For 10 films with (010) faces I calculated the mean nearest-neighbour distance and ionisation energy with PBEsol, using GPAW 26.7.0, and collected the results in the table below.

```
crystal          crystal structure    film  mean nearest-neighbour distance (Å)  ionisation energy (eV)
Al3As2P(010)                    Cc   6.0 Å                               2.3804                    5.37
GaIn2BiSb2(010)               Imm2   4.6 Å                               2.7370                    4.54
TaAlO4(010)                   C2/c  10.0 Å                               1.8465                    7.02
HfSnO4(010)                   Cmmm   6.8 Å                               1.9975                    7.59
AlIn4As2P3(010)                 Cm   4.2 Å                               2.4444                    5.40
Al2GaBi3(010)                 Imm2  20.2 Å                               2.7402                    4.25
Cu2SnS3(010)                    Cc  17.1 Å                               2.2872                    4.97
In3Sb2As(010)                 Imm2  20.3 Å                               2.6947                    4.57
LiC(010)                      Immm   9.6 Å                               1.7084                    6.17
Hg6Te5Se(010)                   Cm   6.8 Å                               2.7277                    4.98
```

The largest mean nearest-neighbour distance in the table belongs to Al2GaBi3(010) (2.7402 Å). The smallest belongs to LiC(010) (1.7084 Å). On the whole, ionisation energy and mean nearest-neighbour distance move in opposite directions here. Where the ionisation energy is higher, the mean nearest-neighbour distance is usually smaller. HfSnO4(010) and LiC(010) go against the trend. The ionisation energy is higher for HfSnO4(010) (7.59 eV versus 6.17 eV), but the mean nearest-neighbour distance of HfSnO4(010) (1.9975 Å) is larger than that of LiC(010) (1.7084 Å).